## Maximum zone-centre phonon frequency without LO shift, minimum optical phonon frequency, density of states near the Fermi level and volume per atom of crystals of two elements

The maximum zone-centre phonon frequency without LO shift, minimum optical phonon frequency, density of states near the Fermi level and volume per atom of 10 crystals of two elements were calculated with AM05, using VASP 6.6.1, and are collected in the table.

| crystal | structure | max. phonon at Γ, no LO shift (cm⁻¹) | min. optical phonon at Γ (cm⁻¹) | DOS within 0.2 eV of the Fermi level (states/eV per atom) | volume per atom (Å³) |
|---|---|---|---|---|---|
| TiSn | NiAs type | 278 | 115 | 0.856 | 21.3 |
| TiGe | NiAs type | 323 | 155 | 0.588 | 17.4 |
| TiSi2 | fluorite | 315 | 191 | 1.065 | 16.8 |
| Al3Pd2 | P-3m1 | 342 | 149 | 0.234 | 15.7 |
| Al3Ru2 | P-3m1 | 376 | 156 | 0.372 | 15.2 |
| RuSi2 | fluorite | 273 | 272 | 0.728 | 14.8 |
| NiSi2 | fluorite | 336 | 316 | 0.297 | 13.0 |
| CuRh3 | Pmmm | 248 | 135 | 1.258 | 13.0 |
| NiS | NiAs type | 289 | 98 | 0.620 | 12.7 |
| Mo2C | CdI2 type | 630 | 204 | 0.467 | 12.2 |

CuRh3 has the highest density of states near the Fermi level in the table (1.258 states/eV per atom), and Al3Pd2 the lowest density of states near the Fermi level (0.234 states/eV per atom). Crystals with a higher density of states near the Fermi level tend to have a lower maximum zone-centre phonon frequency without LO shift. TiSi2 and RuSi2 run counter to this trend. The density of states near the Fermi level is 1.065 states/eV per atom for TiSi2 and 0.728 states/eV per atom for RuSi2, whereas the maximum zone-centre phonon frequency without LO shift is 315 cm⁻¹ and 273 cm⁻¹, so that the maximum zone-centre phonon frequency without LO shift of TiSi2 is higher despite its higher density of states near the Fermi level.